**Computed density and mean nearest-neighbour distance of selected crystals that contain tungsten**

For 8 crystals that contain tungsten, the density and mean nearest-neighbour distance were computed with WC, using GPAW 26.7.0. The results are given in the table. Unlike the other columns, the mean atomic mass follows from the chemical formula and needs no calculation.

```
crystal,structure,mean atomic mass (u),density (g/cm³),mean nearest-neighbour distance (Å)
WO3,ReO3 type,58,7.00,1.9013
AlWC2,P3m1,59,7.78,1.9708
HfWC,P3m1,125,14.95,2.1759
Ta2WCN2,P-6m2,98,15.19,2.1866
WS2,Fd-3m,83,8.14,2.4166
Ti2NiW,P4/mmm,85,9.73,2.6490
TaVW2,Pmmm,150,15.99,2.7235
WMo,Cmmm,140,14.89,2.7262
```

The density ranges from 7.00 g/cm³ for WO3 to 15.99 g/cm³ for TaVW2. The density and the mean atomic mass tend to go together in this table: a higher density usually comes with a higher mean atomic mass.

The trend does not hold for Ta2WCN2 and WMo. The density is 15.19 g/cm³ for Ta2WCN2 and 14.89 g/cm³ for WMo, while the mean atomic mass is 98 u and 140 u respectively, so the mean atomic mass of Ta2WCN2 is lower. To obtain the density, divide the mean atomic mass by the volume per atom. If the mass is given in u and the volume in Å³, a factor of 1.6605 converts the result to g/cm³.